# Table of volume per atom and maximum zone-centre phonon frequency without LO shift: crystals that contain magnesium

For each of 13 crystals that contain magnesium, the table lists the volume per atom and maximum zone-centre phonon frequency without LO shift. These are computed values, obtained with CHGNet 0.3.0 as implemented in the chgnet package.

\begin{tabular}{lrrr}
\hline
crystal & structure & volume per atom (Å³) & max. phonon at Γ, no LO shift (cm⁻¹) \\
\hline
LiMg & CsCl type & 20.4 & 247 \\
Mg2Sn & antifluorite & 26.4 & 167 \\
MgCo2O3 & P3m1 & 12.3 & 400 \\
MgNiBi & half-Heusler & 20.5 & 164 \\
MgCrO3 & cubic perovskite & 10.7 & 539 \\
Mg2Ni & antifluorite & 19.2 & 234 \\
MgF2 & rutile & 11.3 & 459 \\
MgHfO3 & cubic perovskite & 13.5 & 669 \\
MgInAg2 & Heusler & 19.4 & 136 \\
MgIn & WC type & 24.0 & 119 \\
MgO & zinc blende & 12.5 & 424 \\
MgSiN2 & I-42d & 10.8 & 747 \\
MgZn4CdO6 & P3m1 & 13.1 & 536 \\
\hline
\end{tabular}

There is a tendency for the maximum zone-centre phonon frequency without LO shift to be lower when the volume per atom is larger. The tendency does not hold for MgHfO3 and MgCo2O3. With 13.5 Å³ against 12.3 Å³, MgHfO3 has the larger volume per atom, but with 669 cm⁻¹ against 400 cm⁻¹, its maximum zone-centre phonon frequency without LO shift is higher. No crystal in the table exceeds the volume per atom of Mg2Sn, which is 26.4 Å³, and none falls below that of MgCrO3, which is 10.7 Å³.